The table lists the lattice parameter a and Grüneisen parameter of 12 crystals of space group I4/mmm that contain palladium, calculated with PET-OMAD-S in UPET. The mean atomic mass is not a result of the calculations but follows from the formula.

```
crystal   mean atomic mass (u)  a (Å)  Grüneisen parameter at 300 K
SrPd2Si2                 71.33  4.264                         1.913
CaPd2Ge2                 79.64  4.263                         2.091
CaPd2Si2                 61.82  4.158                         2.099
CaPd2P2                  62.97  4.115                         2.140
BePd2                    73.95  2.740                         2.150
SrPd2P2                  72.48  4.204                         2.198
LuPd2Si2                 88.80  4.063                         2.243
TlPd3                   130.91  4.132                         2.384
BaPd2P2                  82.42  4.327                         2.519
NbPd3                   103.04  3.880                         2.538
AuPdSn                  140.70  4.087                         2.627
InPd3                   108.52  4.091                         2.698
```

Of all entries, InPd3 reaches the largest Grüneisen parameter (2.698), while SrPd2Si2 stays at the smallest (1.913). The table shows a tendency for the mean atomic mass to increase with the Grüneisen parameter. Compare CaPd2Si2 with SrPd2Si2: CaPd2Si2 has the larger Grüneisen parameter (2.099 versus 1.913) but the lower mean atomic mass (61.82 u versus 71.33 u). We split the table: the 3 crystals that contain silicon average 2.085 in Grüneisen parameter, the others 2.372.